The volume per atom and density of crystals of three elements from calculation

Calculations with GPAW at the PBEsol level supply the volume per atom and density of the 8 crystals of three elements assembled in the table. The mean atomic mass requires no calculation, since it is fixed by the formula of each crystal.

```
crystal         structure  mean atomic mass (u)  volume per atom (Å³)  density (g/cm³)
AlB2N3                 Cc                    15                 8.929              2.8
NaCdF3   cubic perovskite                    38                16.467              3.9
SiGe2Sn                Pm                    73                24.647              4.9
NaCuSe             P4/nmm                    55                18.465              5.0
Zn4Se3S              P3m1                    66                21.568              5.1
Zn2SnO4            spinel                    45                11.487              6.5
LuTiH4             P4/mmm                    38                 8.443              7.4
MoSiGe             P3_212                    66                14.046              7.8
```

On the whole, the volume per atom and the mean atomic mass rise together: where the volume per atom is larger, the mean atomic mass is usually higher too. A counterexample is provided by NaCdF3, whose volume per atom is larger than that of Zn2SnO4 (16.467 Å³ against 11.487 Å³) while its mean atomic mass is lower (38 u against 45 u). Of the crystals in the table, SiGe2Sn has the largest volume per atom, at 24.647 Å³, while LuTiH4 has the smallest, at 8.443 Å³.